**Density of states near the Fermi level, distance to the site's neighbours and substitution energy, calculated for cadmium-doped crystals**

We calculated density of states near the Fermi level, distance to the site's neighbours and substitution energy for 11 cadmium-doped crystals with PBEsol, running VASP 6.6.1. The values follow.

| crystal | crystal structure | defect | DOS within 0.4 eV of the Fermi level (states/eV per atom) | mean distance to neighbours (Å) | substitution energy (eV) |
|---|---|---|---|---|---|
| Li11Mg | P-6m2 | Cd-doped, cell of 48 atoms | 0.44 | 3.007 | -0.64 |
| InAuTe2 | P3m1 | Cd-doped, cell of 36 atoms | 0.19 | 2.857 | -0.58 |
| BaAl4 | I4/mmm | Cd-doped, −1.5% biaxial strain in the (001) plane, cell of 25 atoms | 0.28 | 2.734 | -0.06 |
| TlCu2Te2 | I4/mmm | Cd-doped, cell of 25 atoms | 0.34 | 2.846 | 0.01 |
| La2CuAgSi2 | P-6m2 | Cd-doped, cell of 24 atoms | 0.70 | 2.504 | 0.18 |
| In2SbP | R3m | Cd-doped, cell of 28 atoms | 0.13 | 2.678 | 0.40 |
| GaInAsN | P3m1 | Cd-doped, cell of 36 atoms | 0.12 | 2.332 | 0.45 |
| Ga4Sb3P | P-43m | Cd-doped, cell of 32 atoms | 0.20 | 2.686 | 0.64 |
| Mg2TaPt3 | P4/mmm | Cd-doped, cell of 24 atoms | 0.42 | 2.835 | 0.86 |
| TaNbAl6 | Cmmm | Cd-doped, cell of 32 atoms | 0.21 | 2.846 | 1.05 |
| ZnAl4Ni | I422 | Cd-doped, cell of 24 atoms | 0.38 | 2.635 | 1.24 |

- Of all entries, Cd-doped La2CuAgSi2 has the highest density of states near the Fermi level (0.70 states/eV per atom) and Cd-doped GaInAsN the lowest (0.12 states/eV per atom).
- Distance to the site's neighbours and density of states near the Fermi level show no clear relation in this table.
- Averaged over the 3 crystals that contain indium, the density of states near the Fermi level is 0.15 states/eV per atom, against 0.37 states/eV per atom for the rest.

Energies are given for neutral defects, with the pure elements as the source and sink of atoms.